# Calculated substitution energy, maximum gap near the Fermi level and change in volume per atom for germanium-doped crystals

Listed below are substitution energy, maximum gap near the Fermi level and change in volume per atom of 12 germanium-doped crystals. All values were calculated with r2SCAN using the unnamed plane-wave code.

```json
[
  {"crystal": "BaTiO3", "crystal structure": "P4mm", "defect": "Ge-doped, cell of 30 atoms", "substitution energy (eV)": 9.4, "max. gap near the Fermi level (eV)": 1.417, "change in volume (%)": 10.86},
  {"crystal": "MgAl2O4", "crystal structure": "spinel", "defect": "Ge-doped, cell of 56 atoms", "substitution energy (eV)": 6.6, "max. gap near the Fermi level (eV)": 3.915, "change in volume (%)": 1.45},
  {"crystal": "Sc2InN3", "crystal structure": "Immm", "defect": "Ge-doped, cell of 30 atoms", "substitution energy (eV)": 6.2, "max. gap near the Fermi level (eV)": 0.228, "change in volume (%)": 5.82},
  {"crystal": "Li2PNO2", "crystal structure": "Cmc2_1", "defect": "Ge-doped, cell of 36 atoms", "substitution energy (eV)": 4.7, "max. gap near the Fermi level (eV)": 5.271, "change in volume (%)": 3.15},
  {"crystal": "SrSiO3", "crystal structure": "cubic perovskite", "defect": "Ge-doped, cell of 40 atoms", "substitution energy (eV)": 2.8, "max. gap near the Fermi level (eV)": 3.124, "change in volume (%)": 1.50},
  {"crystal": "BeSiN2", "crystal structure": "Pna2_1", "defect": "Ge-doped, cell of 32 atoms", "substitution energy (eV)": 2.6, "max. gap near the Fermi level (eV)": 5.754, "change in volume (%)": 1.25},
  {"crystal": "Ga4AsP3", "crystal structure": "Amm2", "defect": "Ge-doped, cell of 32 atoms", "substitution energy (eV)": 1.9, "max. gap near the Fermi level (eV)": 1.307, "change in volume (%)": 0.48},
  {"crystal": "Zn2Si2As3P", "crystal structure": "C2", "defect": "Ge-doped, cell of 32 atoms", "substitution energy (eV)": 1.7, "max. gap near the Fermi level (eV)": 1.146, "change in volume (%)": 0.98},
  {"crystal": "LaAsO4", "crystal structure": "I4_1/a", "defect": "Ge-doped, cell of 24 atoms", "substitution energy (eV)": 1.4, "max. gap near the Fermi level (eV)": 4.748, "change in volume (%)": 0.64},
  {"crystal": "Ca2SnO4", "crystal structure": "Pbam", "defect": "Ge-doped, cell of 56 atoms", "substitution energy (eV)": 0.5, "max. gap near the Fermi level (eV)": 3.470, "change in volume (%)": -1.20},
  {"crystal": "ZnCuAgSnSe4", "crystal structure": "I-4", "defect": "Ge-doped, cell of 32 atoms", "substitution energy (eV)": 0.4, "max. gap near the Fermi level (eV)": 0.353, "change in volume (%)": -1.37},
  {"crystal": "Sr4SnO6", "crystal structure": "R-3c", "defect": "Ge-doped, cell of 44 atoms", "substitution energy (eV)": 0.0, "max. gap near the Fermi level (eV)": 3.602, "change in volume (%)": -1.47}
]
```

The maximum gap near the Fermi level is largest for Ge-doped BeSiN2 and smallest for Ge-doped Sc2InN3. The table shows no clear tendency connecting maximum gap near the Fermi level with substitution energy. Split by whether they contain oxygen, the crystals give mean maximum gaps near the Fermi level of 3.650 eV for the 7 that do and 1.758 eV for the others.